We calculated the minimum direct gaps for 16 crystals of space group P4/mmm that contain oxygen, using PBEsol in SIESTA 5.4.2, and collected the results in the table that follows. The geometries used here come from an earlier relaxation with r2SCAN. The mean atomic mass isn't a result of the calculations. It follows directly from the formula.

| crystal | mean atomic mass (u) | minimum direct gap (eV) |
|---|---|---|
| Ba4Zr3TiO12 | 53 | 2.029 |
| SrZr2PbO6 | 57 | 3.063 |
| BaCaZr2O6 | 46 | 3.169 |
| BaSc2HfO6 | 50 | 1.553 |
| Zr3SnPb2O9 | 63 | 2.065 |
| Ca2ScNbO6 | 31 | 1.365 |
| SrHfAl2O6 | 42 | 2.749 |
| BaSrHf2O6 | 68 | 3.807 |
| BaSc2ZrO6 | 41 | 1.314 |
| BaHf2SnO6 | 71 | 3.126 |
| K2TaSbO6 | 48 | 1.256 |
| KLaHf2O6 | 63 | 3.568 |
| CsNaNb2O6 | 44 | 1.368 |
| Sr3ZrHf2O9 | 57 | 3.675 |
| Mg2ScNbO6 | 28 | 1.729 |
| La2MgTiO6 | 45 | 1.854 |

Of all the crystals here, the minimum direct gap is largest for BaSrHf2O6 (3.807 eV) and smallest for K2TaSbO6 (1.256 eV). There is a tendency here: where the minimum direct gap is larger, the mean atomic mass is usually higher too. The tendency does not hold for every pair. SrHfAl2O6 has the larger minimum direct gap (2.749 eV against 1.553 eV for BaSc2HfO6), yet its mean atomic mass of 42 u is lower than that of BaSc2HfO6, at 50 u. We see the same kind of exception again with Mg2ScNbO6 and K2TaSbO6. Here Mg2ScNbO6 has the larger minimum direct gap, 1.729 eV against 1.256 eV for K2TaSbO6, so you might expect its mean atomic mass to follow, but the mean atomic mass of Mg2ScNbO6 is lower, at 28 u compared with 48 u. BaCaZr2O6 and BaHf2SnO6 have nearly the same minimum direct gap, 3.169 eV and 3.126 eV, yet their mean atomic masses are clearly apart, at 46 u and 71 u. The mean minimum direct gap is 3.324 eV for the 4 crystals that contain strontium and 2.033 eV for all the rest.